Using VASP with PBE+D3(BJ), the density and volume per atom were computed for 10 crystals that contain oxygen. The table below summarises the results. Unlike the other columns, the mean atomic mass was taken from the formula rather than calculated.

\begin{tabular}{lrrrr}
\hline
crystal & structure & mean atomic mass (u) & density (g/cm³) & volume per atom (Å³) \\
\hline
MgO & P6\_3/mmc & 20.2 & 3.0 & 11 \\
Al2O3 & Pnnm & 20.4 & 2.6 & 13 \\
CaO & rock salt & 28.0 & 3.4 & 14 \\
SrTiO3 & cubic perovskite & 36.7 & 5.1 & 12 \\
CoO & WC type & 37.5 & 6.8 & 9 \\
ZnGa2O4 & spinel & 38.4 & 6.0 & 11 \\
SrNbO3 & cubic perovskite & 45.7 & 5.8 & 13 \\
HfO2 & fluorite & 70.2 & 10.9 & 11 \\
BiPO & P3m1 & 85.3 & 7.3 & 20 \\
PbO & P4/nmm & 111.6 & 9.2 & 20 \\
\hline
\end{tabular}

The mean atomic mass and the density generally rose together: a higher mean atomic mass mostly went with a higher density. One exception was SrNbO3, whose mean atomic mass of 45.7 u was higher than the 37.5 u of CoO, while its density, 5.8 g/cm³, was lower than that of CoO, 6.8 g/cm³.

The heavier atoms of SrNbO3 did not make it denser than CoO, because its volume per atom of 13 Å³ exceeded the 9 Å³ of CoO by enough to outweigh the extra mass. The highest density in the table was that of HfO2 (10.9 g/cm³), and the lowest was that of Al2O3 (2.6 g/cm³).